### Nickel-doped crystals that contain oxygen and their change in volume per atom and distance to the site's neighbours

For 11 nickel-doped crystals that contain oxygen, the table gives the change in volume per atom and distance to the site's neighbours. The calculations used PET-OMat-S as implemented in UPET.

```
crystal	crystal structure	defect	change in volume (%)	mean distance to neighbours (Å)
Mg2Zn3O5	Imm2	Ni-doped, cell of 30 atoms	-0.2	1.998
MgAl2O4	Cmcm	Ni-doped, cell of 70 atoms	1.0	2.061
ZnCdO2	P3m1	Ni-doped, cell of 36 atoms	-0.1	2.035
TiFeO3	R3c	Ni-doped, cell of 40 atoms	-0.5	2.107
LiNbO3	R-3	Ni-doped, cell of 40 atoms	-1.6	2.131
LaAlO3	R-3c	Ni-doped, cell of 70 atoms	0.9	2.032
MgZnCdO3	Cm	Ni-doped, cell of 36 atoms	-0.1	2.002
HfV2MoO8	Cmmm	Ni-doped, cell of 24 atoms	-0.6	2.089
Mg2ZnCd3O6	Cm	Ni-doped, cell of 24 atoms	-3.0	1.989
MgZnO2	R3m	Ni-doped, cell of 28 atoms	-0.2	1.998
BaTiO3	P6_3/mmc	Ni-doped, cell of 30 atoms	1.3	2.092
```

Of all entries, Ni-doped LiNbO3 has the largest distance to the site's neighbours (2.131 Å). Ni-doped Mg2ZnCd3O6 has the smallest (1.989 Å). The distance to the site's neighbours shows no clear trend with the change in volume per atom. Crystals that contain zinc (5 of them) have a mean distance to the site's neighbours of 2.004 Å, compared with 2.085 Å for the others.